**Shear modulus, minimum optical phonon frequency and elastic constant C11 for a set of crystals of three elements**

For 15 crystals of three elements, the table gives shear modulus, minimum optical phonon frequency and elastic constant C11. The values come from PBE+D3(BJ) calculations that I run in SIESTA 5.4.2.

| crystal | structure | shear modulus (GPa) | min. optical phonon at Γ (cm⁻¹) | C11 (GPa) |
|---|---|---|---|---|
| ZnSiN2 | R-3m | 148.99 | 118.16 | 563.1 |
| SiSnC2 | P6_3mc | 116.26 | 84.84 | 321.4 |
| MgSnN2 | R3m | 51.88 | 109.04 | 212.7 |
| Zn3CdO4 | P-43m | 30.14 | 98.25 | 173.7 |
| CaPbF4 | R-3m | 27.10 | 86.09 | 101.5 |
| Mg2AsCl | P3m1 | 18.99 | 85.82 | 90.5 |
| ZnHgS2 | P3m1 | 17.70 | 36.75 | 79.8 |
| Na6BiSb | P-6m2 | 13.72 | 44.05 | 45.9 |
| LiAgCl2 | R-3m | 13.67 | 88.31 | 56.9 |
| Mg3Ag2S4 | P-43m | 11.66 | 56.79 | 71.5 |
| Mg2PCl | R3m | 10.76 | 70.58 | 73.1 |
| RbLaCl4 | R-3m | 10.13 | 47.25 | 42.4 |
| BiSbI6 | R3 | 7.97 | 36.92 | 28.3 |
| Rb3BrCl2 | P-6m2 | 6.50 | 45.65 | 20.8 |
| Cs3BrCl2 | P-6m2 | 5.14 | 34.85 | 17.1 |

Crystals with a higher minimum optical phonon frequency mostly have a higher elastic constant C11 as well, though not without exception. Compare RbLaCl4 with ZnHgS2. The minimum optical phonon frequency is 47.25 cm⁻¹ for RbLaCl4 and 36.75 cm⁻¹ for ZnHgS2. The elastic constant C11 is 42.4 GPa and 79.8 GPa. So RbLaCl4 has the higher minimum optical phonon frequency and yet the lower elastic constant C11. SiSnC2 has an elastic constant C11 of 321.4 GPa and CaPbF4 one of 101.5 GPa, although their minimum optical phonon frequency is almost the same (84.84 cm⁻¹ and 86.09 cm⁻¹).